Calculated with PET-MAD-S 1.6 in UPET, the elastic constant C11, transverse speed of sound and formation energy of 12 crystals that contain silicon are collected in the table below.

```
crystal            C11 (GPa)  transverse speed of sound (km/s)  formation energy (eV/atom)
Si3GeSn2N8 (R3m)      469.63                              5.14                     -0.4403
Si4SnC5 (P3m1)        417.32                              5.95                     -0.0059
WMoSiC (P3m1)         416.44                              3.65                     -0.1396
NbSi3C4 (R3m)         413.64                              5.54                     -0.1608
TiSiC2 (R3m)          361.63                              5.25                     -0.2248
WMoSiB (P3m1)         357.94                              3.69                     -0.1408
Hf2Si3C5 (R3m)        325.04                              3.35                     -0.1674
SiGe5N8 (I-4)         307.03                              4.64                     -0.3064
Si5Ge6Pb (P3m1)       124.64                              2.86                      0.1136
SiGe3Sn2 (P3m1)       100.03                              2.45                      0.0828
BaSi2 (P4_332)         86.07                              2.76                     -0.4385
Li2CdSiS4 (I-42m)      69.65                              2.65                     -1.1556
```

Where the elastic constant C11 is higher, the transverse speed of sound is usually higher too. Compare Si3GeSn2N8 and NbSi3C4. Although the elastic constant C11 of Si3GeSn2N8 is higher (469.63 GPa against 413.64 GPa), its transverse speed of sound (5.14 km/s) is lower than the 5.54 km/s of NbSi3C4.

A further case runs counter to this pattern. Of the two, WMoSiC has the higher elastic constant C11 (416.44 GPa, against 361.63 GPa for TiSiC2), and still its transverse speed of sound is lower, with 3.65 km/s compared with 5.25 km/s. Averaged over the 5 crystals that contain carbon, the elastic constant C11 comes to 386.81 GPa. For the others the mean is 216.43 GPa. Although the elastic constant C11 of Si4SnC5 (417.32 GPa) is close to that of WMoSiC (416.44 GPa), the transverse speeds of sound are clearly apart, 5.95 km/s and 3.65 km/s. Of all entries, Si3GeSn2N8 shows the highest elastic constant C11 and Li2CdSiS4 the lowest, with 469.63 GPa and 69.65 GPa respectively.